# Densities of states near the Fermi level calculated for crystals that contain tellurium

For 7 crystals that contain tellurium, the densities of states near the Fermi level were computed at the PW91 level with VASP. The results are collected in the table. The geometries used here had been relaxed with PBE. The mean atomic mass is not a result of the calculations but follows directly from the formula.

```json
[
  {"crystal": "Zn3TeO2", "structure": "Imm2", "DOS within 0.2 eV of the Fermi level (states/eV per atom)": 0.10, "mean atomic mass (u)": 59.3},
  {"crystal": "SnAs2Te2S2", "structure": "I-4m2", "DOS within 0.2 eV of the Fermi level (states/eV per atom)": 0.60, "mean atomic mass (u)": 84.0},
  {"crystal": "Zn2TeSe", "structure": "R-3m", "DOS within 0.2 eV of the Fermi level (states/eV per atom)": 0.33, "mean atomic mass (u)": 84.3},
  {"crystal": "Cd2TeSe", "structure": "R-3m", "DOS within 0.2 eV of the Fermi level (states/eV per atom)": 0.32, "mean atomic mass (u)": 107.8},
  {"crystal": "BaZrTe3", "structure": "P6_3/mmc", "DOS within 0.2 eV of the Fermi level (states/eV per atom)": 0.39, "mean atomic mass (u)": 122.3},
  {"crystal": "Hg2TeSe", "structure": "R-3m", "DOS within 0.2 eV of the Fermi level (states/eV per atom)": 0.60, "mean atomic mass (u)": 151.9},
  {"crystal": "AuBiTe2", "structure": "P3m1", "DOS within 0.2 eV of the Fermi level (states/eV per atom)": 0.28, "mean atomic mass (u)": 165.3}
]
```

The values in the table give no indication of a clear link between the mean atomic mass and the density of states near the Fermi level. The mean atomic mass of SnAs2Te2S2 (84.0 u) is nearly the same as that of Zn2TeSe (84.3 u), but the density of states near the Fermi level differs clearly: 0.60 states/eV per atom against 0.33 states/eV per atom.